## Density, elastic constant C11, elastic constant C13 and minimum optical phonon frequency across crystals of two elements

I ran SevenNet-l3i5 calculations in SevenNet on 11 crystals of two elements, and the table below collects their density, elastic constant C11, elastic constant C13 and minimum optical phonon frequency.

| crystal | structure | density (g/cm³) | C11 (GPa) | C13 (GPa) | min. optical phonon at Γ (cm⁻¹) |
|---|---|---|---|---|---|
| NaO3 | I4/mcm | 2.306 | 68.61 | 9 | 74.6 |
| Si5Sn7 | P3m1 | 4.646 | 72.28 | 42 | 18.6 |
| NiPd | P-3m1 | 10.081 | 252.97 | 54 | 39.0 |
| Cu5Sn3 | P-6m2 | 8.188 | 132.22 | 66 | −31.8 |
| Al3Co | P4_2/mnm | 3.801 | 182.65 | 95 | 33.3 |
| Nb8C5 | R-3m | 7.530 | 303.66 | 135 | 148.3 |
| Al2Re | CdI2 type | 9.441 | 317.95 | 146 | 97.1 |
| Nb2C | CdI2 type | 7.652 | 309.47 | 154 | 162.6 |
| AlNi7 | I4/mmm | 8.273 | 246.98 | 171 | 141.3 |
| Ta8C5 | R-3m | 14.476 | 352.57 | 184 | 104.3 |
| AlIr7 | I4/mmm | 19.775 | 437.15 | 288 | 81.7 |

I find the highest elastic constant C11 for AlIr7 (437.15 GPa) and the lowest for NaO3 (68.61 GPa). On the whole, the elastic constant C11 follows the elastic constant C13: a higher elastic constant C13 mostly comes with a higher elastic constant C11.

Al3Co and NiPd do not fit the tendency. With 95 GPa against 54 GPa, Al3Co has the higher elastic constant C13, while its elastic constant C11 of 182.65 GPa is lower than the 252.97 GPa of NiPd. Averaged over the 3 crystals that contain carbon, the elastic constant C11 is 321.90 GPa, against 213.85 GPa for the rest.

Reading the table: frequencies below zero stand for imaginary modes, and a structure with such a mode is not stable in this form.